**Results for films that contain germanium: mean nearest-neighbour distance, surface energy and band gap**

We calculated the mean nearest-neighbour distance, surface energy and band gap of 8 films that contain germanium with r2SCAN+D3(BJ), using the unnamed code. The results are collected in the table.

| crystal | crystal structure | film | mean nearest-neighbour distance (Å) | surface energy (J/m²) | band gap (eV) |
|---|---|---|---|---|---|
| Ag2HgGeSe4(100) | I-42m | 8.8 Å | 2.4451 | 0.59 | 0.652 |
| Zn2GeSnAs4(100) | I-4 | 14.4 Å | 2.4439 | 1.05 | 0.574 |
| SiGeO4(010) | Cmmm | 12.2 Å | 1.7848 | 1.49 | 3.188 |
| GeO2(10-11) | P3_121 | 13.8 Å | 1.7128 | 1.64 | 1.112 |
| MgGeN2(11-20) | P3m1 | 4.9 Å | 1.8412 | 1.65 | 1.222 |
| Ga2SiGeO7(010) | Cm | 12.2 Å | 1.7221 | 1.70 | 2.963 |
| ZnGeO3(10-11) | R-3 | 8.2 Å | 1.8134 | 1.78 | 2.424 |
| Zr2SiGe(100) | Pmn2_1 | 9.6 Å | 2.5946 | 2.01 | 0.000 |

The largest band gap in the table was found for SiGeO4(010), at 3.188 eV. The smallest band gap was that of Zr2SiGe(100), at 0.000 eV. There was a general trend in the table for the band gap to be smaller when the mean nearest-neighbour distance was larger. The trend did not hold for SiGeO4(010) and GeO2(10-11): SiGeO4(010) had the larger mean nearest-neighbour distance (1.7848 Å, against 1.7128 Å for GeO2(10-11)), but its band gap, 3.188 eV, was larger than that of GeO2(10-11), 1.112 eV. GeO2(10-11) and Ga2SiGeO7(010) had nearly the same mean nearest-neighbour distance (1.7128 Å and 1.7221 Å) but clearly different band gaps (1.112 eV and 2.963 eV).